Crystals of space group Fddd: band gaps

We ran PBE calculations in Quantum ESPRESSO 7.5 for 7 crystals of space group Fddd. The table shows the resulting band gaps. Before these calculations, the structures were relaxed with a different method, PBEsol. Note the difference: the mean atomic mass is not computed. It is fixed by the formula.

```
crystal    band gap (eV)  mean atomic mass (u)
TaSi2               0.00                  79.0
Cs2LiVS4            1.62                  56.5
TiSi2               0.00                  34.7
Rb2Pd3Te4           0.43                 111.2
InOF                1.57                  49.9
Rb2Pd3Se4           0.90                  89.6
HfSi2               0.00                  78.2
```

In this table, band gap and mean atomic mass show no clear relation. Group the crystals by whether they contain silicon. The 3 that do have a mean band gap of 0.00 eV. Those that do not have a mean of 1.13 eV.